For 6 crystals that contain hydrogen, the table gives the Fermi velocity and minimum optical phonon frequency as calculated with LDA. The calculations were run in GPAW 26.7.0.

| crystal | structure | mean Fermi velocity (×10⁵ m/s) | min. optical phonon at Γ (cm⁻¹) |
|---|---|---|---|
| Na2H | CdI2 type | 7.627 | 87.7 |
| Li2H | CdI2 type | 6.127 | 218.4 |
| ZrH2 | fluorite | 2.646 | 1109.3 |
| TaH2 | fluorite | 5.528 | 1142.4 |
| TiH2 | fluorite | 1.974 | 1193.3 |
| VH2 | fluorite | 3.603 | 1226.4 |

The lowest Fermi velocity belongs to TiH2, at 1.974 ×10⁵ m/s. The highest belongs to Na2H, at 7.627 ×10⁵ m/s. There is a general tendency for the minimum optical phonon frequency to fall as the Fermi velocity rises, though not in every case. TaH2 and ZrH2 go against this. The Fermi velocity of TaH2 is higher (5.528 ×10⁵ m/s against 2.646 ×10⁵ m/s), but its minimum optical phonon frequency is higher than that of ZrH2 (1142.4 cm⁻¹ against 1109.3 cm⁻¹).